### Computed work function and density of states near the Fermi level for films with (001) faces

Below are 10 films with (001) faces with their work function and density of states near the Fermi level, each calculated with optB86b-vdW using VASP 6.6.1. The crystal structures come from an earlier relaxation with a different method, PBEsol.

| crystal | crystal structure | film | work function (eV) | DOS within 0.2 eV of the Fermi level (states/eV per atom) |
|---|---|---|---|---|
| MnAu2(001) | I4/mmm | 17.4 Å | 5.07 | 0.4 |
| CoNi2PtSi4(001) | P2_1/m | 7.7 Å | 5.24 | 0.5 |
| NiCu6(001) | – | 8 Å, Cu at the surface | 4.75 | 0.4 |
| Ni3PtSi4(001) | – | 11 Å, Pt at the surface | 4.76 | 0.3 |
| CoRu(001) | Cmcm | 11.7 Å | 5.24 | 1.5 |
| PtSi(001) | Pnma | 11.8 Å | 4.88 | 0.3 |
| Au3Sn8Sb4(001) | – | 10 Å, Sb at the surface | 4.37 | 0.3 |
| NiCu4Ag2(001) | – | 8 Å, Ag at the surface | 4.60 | 0.4 |
| AlCo2Cu(001) | C2/c | 8.3 Å | 4.88 | 1.0 |
| Ir(001) | fcc | 7.7 Å | 5.80 | 1.5 |

Crystals with a larger work function tend to have a higher density of states near the Fermi level as well, though not in every case. PtSi(001) runs against this trend. Its work function is larger than that of NiCu4Ag2(001) (4.88 eV against 4.60 eV), yet its density of states near the Fermi level is lower (0.3 states/eV per atom against 0.4 states/eV per atom). No crystal here exceeds Ir(001) in work function (5.80 eV), and none falls below Au3Sn8Sb4(001) (4.37 eV).